Films that contain gold: calculated mean nearest-neighbour distance, density of states near the Fermi level and work function

For 9 films that contain gold, the table reports the mean nearest-neighbour distance, density of states near the Fermi level and work function. All entries come from PBE calculations that we run in Quantum ESPRESSO 7.5.

```
crystal          crystal structure                     film  mean nearest-neighbour distance (Å)  DOS within 0.2 eV of the Fermi level (states/eV per atom)  work function (eV)
In4AuIr(11-20)                R-3m                    4.6 Å                                2.733                                                       0.56                4.07
AuSn4(001)                    Ccce                    9.8 Å                                2.826                                                       0.47                4.30
CuAuSnBi(11-20)               P3m1                    8.9 Å                                2.698                                                       0.44                4.37
Al4AuPd(11-20)                R-3m                    4.2 Å                                2.547                                                       0.63                4.48
CoAuSi4(11-20)                R-3m                    3.9 Å                                2.290                                                       0.50                4.72
AgAu(101)                        –  10 Å, Ag at the surface                                2.904                                                       0.31                4.84
CuAgAu2(101)                     –  10 Å, Cu at the surface                                2.723                                                       0.30                4.92
Ni2AuIr(110)                  Pmmm                    4.3 Å                                2.543                                                       1.28                5.20
AgAu2Pt(101)                     –  10 Å, Pt at the surface                                2.855                                                       0.46                5.45
```

The entries do not reveal a consistent dependence of the density of states near the Fermi level on the work function. Averaged over the 3 crystals that contain silver, the work function is 5.07 eV. The other crystals give a mean of 4.52 eV. With 5.45 eV, AgAu2Pt(101) reaches the largest work function of the set. In4AuIr(11-20) marks the other end with 4.07 eV.